# Calculated surface energy and mean nearest-neighbour distance for films with (11-20) faces

The table listed the surface energy and mean nearest-neighbour distance of 10 films with (11-20) faces, calculated with PET-MAD-S 1.6 in UPET.

```
crystal          crystal structure   film  surface energy (J/m²)  mean nearest-neighbour distance (Å)
MgSiN2(11-20)                 R-3m  8.5 Å                   2.18                                 1.84
WN(11-20)                 wurtzite  7.2 Å                   1.60                                 1.97
LaNi2Si(11-20)                R-3m  4.0 Å                   1.56                                 2.42
GaInN2(11-20)                  R3m  6.7 Å                   1.46                                 1.94
ScSe(11-20)              NiAs type  7.5 Å                   0.98                                 2.65
SrAlGe(11-20)                P-6m2  6.5 Å                   0.95                                 2.76
Mg2PCl(11-20)                 P3m1  7.9 Å                   0.68                                 2.46
ZnSiSbAs(11-20)                R3m  8.2 Å                   0.68                                 2.39
MgCdSe2(11-20)                 R3m  4.3 Å                   0.38                                 2.52
Pb2SeS(11-20)                 R-3m  4.3 Å                   0.22                                 2.74
```

A higher surface energy mostly went together with a smaller mean nearest-neighbour distance. Compared with MgCdSe2(11-20), SrAlGe(11-20) had a higher surface energy, 0.95 J/m² against 0.38 J/m², but a larger mean nearest-neighbour distance, 2.76 Å against 2.52 Å, contrary to the tendency. ScSe(11-20) and ZnSiSbAs(11-20) likewise did not follow the tendency: with 0.98 J/m² against 0.68 J/m², ScSe(11-20) had the higher surface energy, while its mean nearest-neighbour distance was larger, at 2.65 Å against 2.39 Å for ZnSiSbAs(11-20).